### Computed volume per atom and density for a set of crystals that contain sulfur

For 12 crystals that contain sulfur, the volume per atom and density were computed with Stillinger-Weber. The program used was LAMMPS. The table summarises the results. The column of mean atomic masses requires no calculation of this kind, since it is determined by the formula alone.

```
crystal            volume per atom (Å³)  density (g/cm³)  mean atomic mass (u)
Cd3Te2S (Imm2)                    30.66            5.638                   104
Hg2TeS (P-4m2)                    29.09            8.005                   140
Hg4Se3S (Cm)                      27.34            8.132                   134
Cd4Se3S (Pmm2)                    26.95            5.535                    90
Cd2SeS (P6_3mc)                   26.23            5.316                    84
Cd3SeS2 (Imm2)                    25.75            5.162                    80
Zn6Te3Se2S (P3m1)                 25.16            5.309                    80
ZnCd2SeS2 (P3m1)                  24.00            4.997                    72
Zn3CdHg2S6 (Cm)                   22.27            5.605                    75
Zn5CdTeS5 (P3m1)                  22.03            4.568                    61
Zn4HgSeS4 (R3m)                   21.47            5.177                    67
Zn4SeS3 (R3m)                     20.60            4.399                    55
```

The table suggests a connection between volume per atom and mean atomic mass. Crystals with a larger volume per atom usually show a higher mean atomic mass as well. Not every crystal fits this picture. For Cd3Te2S the volume per atom is 30.66 Å³, which is larger than the 29.09 Å³ of Hg2TeS, but for Hg2TeS the mean atomic mass is 140 u, and that of Cd3Te2S, 104 u, is lower.

Calculations of this kind do not tell us whether all of these crystals can actually be made. Some of them exist only on paper.